### A table of mean nearest-neighbour distance and density for crystals of space group Cm

For this exercise we took 11 crystals of space group Cm and calculated their mean nearest-neighbour distance and density with PET-OMat-S, using UPET. The results are in the table. Unlike the other columns, the mean atomic mass needed no calculation. We worked it out from the formula.

```
crystal       mean nearest-neighbour distance (Å)  mean atomic mass (u)  density (g/cm³)
Hf2CoPt3Si4                                 2.435                   111            12.09
Si6GeC3                                     1.914                    28             3.19
Cu4GeSnTe6                                  2.608                   101             5.89
ZnCdSnPb2Se5                                2.760                   111             6.79
TaNb3Sb2As2                                 2.675                   107             9.01
TiVSiGe                                     2.596                    50             5.60
Zn3Hg2Te3Se2                                2.635                   114             6.30
Sn2TeSe                                     2.962                   111             6.00
Al3Ga2InN6                                  1.929                    35             4.90
AlGa4As5                                    2.489                    68             4.75
Si5GeC4                                     1.858                    26             3.47
```

The density and the mean atomic mass tended to move together. Crystals whose density was higher mostly had a mean atomic mass that was higher. The trend breaks for Hf2CoPt3Si4 and Zn3Hg2Te3Se2. Although the density of Hf2CoPt3Si4 is higher (12.09 g/cm³, compared with 6.30 g/cm³ for Zn3Hg2Te3Se2), the mean atomic mass of Hf2CoPt3Si4 is lower (111 u, compared with 114 u). At first it may seem odd that Zn3Hg2Te3Se2 was less dense than Hf2CoPt3Si4 while having heavier atoms. The explanation was the space each atom occupied, 30.0 Å³ for Zn3Hg2Te3Se2 against 15.3 Å³ for Hf2CoPt3Si4. Density is mean atomic mass divided by volume per atom, and here the volume won.

Calculations like these did not tell us whether all of these crystals can actually be made. Some of them exist only on paper.